## Computed minimum direct gaps for crystals of space group Pnnm

We calculated the minimum direct gaps of 7 crystals of space group Pnnm with r2SCAN, running the calculations in GPAW. The table gathers the results. The geometry of each crystal comes from an earlier relaxation with PBEsol, a separate method. The mean atomic mass was not calculated in the usual sense. You can get it from the formula alone.

```
crystal,minimum direct gap (eV),mean atomic mass (u)
CaF2,7.6,26
CaBr2,5.2,67
FeS2,1.7,40
FeSe2,1.3,71
RuP2,1.1,54
FeTe2,0.9,104
OsSe2,0.8,116
```

The largest minimum direct gap belongs to CaF2 (7.6 eV), the smallest to OsSe2 (0.8 eV). A crystal with a larger minimum direct gap will, more often than not, have a lower mean atomic mass. CaBr2 and FeS2 run against this tendency. CaBr2 has the larger minimum direct gap of the two (5.2 eV and 1.7 eV), while its mean atomic mass is higher (67 u and 40 u). Group the crystals by whether they contain iron. The 3 that do have a mean minimum direct gap of 1.3 eV, the others one of 3.7 eV. In FeS2 1.7 eV, FeSe2 1.3 eV, FeTe2 0.9 eV, a single element is replaced by the next one down its group each time, and the minimum direct gap goes down with each replacement.